## Shear modulus and density for a set of crystals of space group Immm

For 12 crystals of space group Immm, the shear modulus and density were calculated with SevenNet-0 in SevenNet 0.13.0, and the results are collected in the table.

```json
[
  {"crystal": "TiNb2C3", "shear modulus (GPa)": 131, "density (g/cm³)": 6.8},
  {"crystal": "YSc2N3", "shear modulus (GPa)": 105, "density (g/cm³)": 4.8},
  {"crystal": "HfSi2GeO8", "shear modulus (GPa)": 125, "density (g/cm³)": 6.2},
  {"crystal": "TiNbV2O8", "shear modulus (GPa)": 59, "density (g/cm³)": 4.7},
  {"crystal": "Sr3LaBi2", "shear modulus (GPa)": 9, "density (g/cm³)": 5.8},
  {"crystal": "MnFeNi5Pt", "shear modulus (GPa)": 56, "density (g/cm³)": 10.5},
  {"crystal": "Cr2MoB12", "shear modulus (GPa)": 117, "density (g/cm³)": 4.7},
  {"crystal": "Lu2YN3", "shear modulus (GPa)": 103, "density (g/cm³)": 9.6},
  {"crystal": "ScHfB4", "shear modulus (GPa)": 91, "density (g/cm³)": 7.4},
  {"crystal": "HfSiSn2O8", "shear modulus (GPa)": 87, "density (g/cm³)": 6.9},
  {"crystal": "SrLa3Bi2", "shear modulus (GPa)": 9, "density (g/cm³)": 7.2},
  {"crystal": "Hf2TiC3", "shear modulus (GPa)": 149, "density (g/cm³)": 10.3}
]
```

With 10.5 g/cm³ and 10.3 g/cm³, MnFeNi5Pt and Hf2TiC3 are nearly matched in density. In shear modulus, however, they differ clearly: 56 GPa for MnFeNi5Pt and 149 GPa for Hf2TiC3. No consistent pattern links the density to the shear modulus in these data.